### The volume per atom, formation energy and density of crystals of space group Pm-3n

Listed below are the volume per atom, formation energy and density of 13 crystals of space group Pm-3n, each of them calculated at the PBEsol level with SIESTA.

```
crystal  volume per atom (Å³)  formation energy (eV/atom)  density (g/cm³)
Nb3Sn                   18.34                     -0.1943              9.0
Nb3Al                   17.08                     -0.1776              7.4
Ti3Au                   16.08                     -0.4030              8.8
MgO                     14.76                     -2.6071              2.3
Re3Si                   14.19                      0.2241             17.2
Ti3Sn                   17.53                     -0.3318              6.2
Nb3Au                   17.42                     -0.1122             11.3
Nb3Pt                   16.94                     -0.4229             11.6
Mo3Si                   14.46                     -0.3643              9.1
Hf3Pt                   18.97                     -0.5662             16.0
Mo3Ge                   14.91                     -0.1707             10.0
Mn3Si                   10.72                     -0.3254              7.5
Cr3Si                   11.21                     -0.3856              6.8
```

For the crystals considered here, knowing the volume per atom says little about the density, as no consistent relation between them can be seen. For any crystal, the mean atomic mass divided by the volume per atom gives the density. Expressing the mass in u and the volume in Å³, a factor of 1.6605 converts this ratio to g/cm³. Although the volume per atom of Re3Si (14.19 Å³) is almost identical to that of Mo3Si (14.46 Å³), the two differ markedly in density, with 17.2 g/cm³ against 9.1 g/cm³. Of all the crystals listed, Hf3Pt shows the largest volume per atom (18.97 Å³), while the smallest volume per atom belongs to Mn3Si (10.72 Å³).